### Change in volume per atom and distance to the site's neighbours across a set of point defects in crystals that contain palladium

For 13 point defects in crystals that contain palladium the table gives change in volume per atom and distance to the site's neighbours. The numbers were calculated with PET-OMAD-S, run in UPET.

| crystal | crystal structure | defect | change in volume (%) | mean distance to neighbours (Å) |
|---|---|---|---|---|
| Pd6SiGe2 | P-6 | 16.7% Ga | 0.01 | 2.4541 |
| LaPd2Sb2 | P4/nmm | 12.5% Ge | −1.73 | 2.4790 |
| NiPdSi | P-62m | Sb-doped, cell of 27 atoms | 3.33 | 2.4967 |
| NiPdSi2 | Pmc2_1 | 25% Li | −0.60 | 2.6010 |
| Pd4SiGe | P-6 | Ga-doped, cell of 36 atoms | −0.04 | 2.6017 |
| PdPtSi2 | Pmn2_1 | 12.5% Ga | 0.60 | 2.6303 |
| Pd4Si3Ge | Pm | 8.33% Sb, −3% biaxial strain in the (010) plane | 2.08 | 2.6953 |
| PdPt | R-3m | Cu-doped, cell of 32 atoms | −0.62 | 2.7160 |
| NaLiPd6 | C2/m | 8.33% Pt, +2% biaxial strain in the (001) plane | 0.13 | 2.7373 |
| PdSb | NiAs type | Sn-doped, cell of 32 atoms | −0.16 | 2.7441 |
| TiPd2WSi4 | P4/mmm | Cu-doped, cell of 32 atoms | −0.46 | 2.7860 |
| Cu2AuPd6Sn3 | Pmmm | 12.5% Ga | 0.64 | 2.7923 |
| Zr2TiPdSi4 | Pm | 12.5% Ge | 1.00 | 2.8238 |

Looking at change in volume per atom, the range runs from −1.73 % for LaPd2Sb2 with 12.5% Ge up to 3.33 % for Sb-doped NiPdSi. Sorting by distance to the site's neighbours does not put the change in volume per atom in any recognisable order.